### Calculated volume per atom, band gap and density for crystals that contain thallium

In this example, the unnamed code and PBE were used to calculate the volume per atom, band gap and density for 6 crystals that contain thallium, and the results are collected in the table below.

```
crystal             volume per atom (Å³)  band gap (eV)  density (g/cm³)
TaTlH4 (P4/mmm)                     11.5           0.00             9.33
ScTl2PtN3 (P3m1)                    15.9           0.04            10.29
TaTl (rock salt)                    23.0           0.00            13.93
Tl3Cu (Cu3Au type)                  26.2           0.00            10.71
BaTlN (Amm2)                        31.9           0.99             6.17
RbTlS (Fmm2)                        53.0           2.00             3.36
```

As a general pattern, the band gap tends to be smaller where the density is higher. Some crystals may not follow it. Not every pair follows it. Compare ScTl2PtN3 and TaTlH4: the density of ScTl2PtN3 is 10.29 g/cm³, that of TaTlH4 is 9.33 g/cm³, but for the band gap we find 0.04 eV for ScTl2PtN3 and 0.00 eV for TaTlH4, so the band gap of ScTl2PtN3 is larger.